## Computed transverse speed of sound and shear modulus for crystals of four elements

Each of the 17 crystals of four elements below appears with its transverse speed of sound and shear modulus. The values come from calculations with SevenNet-0 in SevenNet.

\begin{tabular}{lrrr}
\hline
crystal & structure & transverse speed of sound (km/s) & shear modulus (GPa) \\
\hline
Cd4Te2SeS & Pm & 1.379 & 10 \\
V2ZnCdO7 & C2 & 1.848 & 15 \\
Na3Y3Se2S4 & P-1 & 2.511 & 23 \\
AlIn3BP5 & Cm & 2.506 & 26 \\
AlAu2PbO4 & P-6m2 & 1.673 & 28 \\
TaVBi2O8 & P2/c & 2.152 & 32 \\
Na5Li3HfO6 & R3 & 3.079 & 35 \\
MgZn6CdO8 & Cm & 2.626 & 36 \\
HfNbMoC & P-6m2 & 2.025 & 41 \\
FeCoNiPt & Pmmm & 1.861 & 43 \\
Al2CoPtRu2 & P4mm & 2.028 & 43 \\
LiMgAlF6 & P-31c & 3.967 & 49 \\
NbCo3Rh3W & P-4m2 & 2.060 & 50 \\
AlFeBi2O6 & R3 & 2.515 & 52 \\
Ba3Sc2HfO9 & P-3m1 & 3.178 & 62 \\
LuScSi2O7 & C2/c & 3.674 & 64 \\
Sc2Al2SiO8 & C2/m & 4.247 & 66 \\
\hline
\end{tabular}

Sc2Al2SiO8 has the highest shear modulus in the table, 66 GPa, and Cd4Te2SeS the lowest, 10 GPa. The table shows a tendency for the transverse speed of sound to increase along with the shear modulus.

FeCoNiPt and Na3Y3Se2S4 run against this trend: FeCoNiPt has the higher shear modulus (43 GPa against 23 GPa), yet its transverse speed of sound is lower, 1.861 km/s against 2.511 km/s. A further exception involves NbCo3Rh3W and Na5Li3HfO6. The shear modulus of NbCo3Rh3W is higher than that of Na5Li3HfO6 (50 GPa versus 35 GPa), but the transverse speed of sound of NbCo3Rh3W, at 2.060 km/s, is lower than the 3.079 km/s of Na5Li3HfO6. Averaged over the 3 crystals that contain scandium, the shear modulus comes to 64 GPa, compared with 34 GPa for the rest.